# Point defects in crystals that contain iodine: maximum gap near the Fermi level and change in volume per atom

The calculations cover 9 point defects in crystals that contain iodine. They were run with r2SCAN+D3(BJ) in VASP 6.6.1. The table collects the resulting maximum gap near the Fermi level and change in volume per atom.

| crystal | crystal structure | defect | max. gap near the Fermi level (eV) | change in volume (%) |
|---|---|---|---|---|
| MgI2 | CdI2 type | S-doped, cell of 27 atoms | 3.47 | -0.931 |
| SbI3 | R-3 | Se-doped, cell of 32 atoms | 2.25 | -1.860 |
| BiSI | Pnma | Hf-doped, cell of 24 atoms | 2.03 | 1.475 |
| AgIO4 | I-42m | S-doped, cell of 24 atoms | 1.96 | -5.126 |
| SbSeI | Pnma | 25% Te | 1.23 | -1.316 |
| HfIN | R-3m | Zr-doped, cell of 24 atoms | 1.19 | 0.325 |
| NbI2O | C2 | 25% Ta | 1.01 | -0.469 |
| BiSeI | Pnma | Te-doped, cell of 24 atoms | 0.92 | -0.589 |
| BiI | C2/m | S-doped, cell of 24 atoms | 0.65 | -2.696 |

In this table, knowing the change in volume per atom of a crystal tells us little about its maximum gap near the Fermi level. The change in volume per atom is largest for Hf-doped BiSI (1.475 %). It is smallest for S-doped AgIO4 (-5.126 %).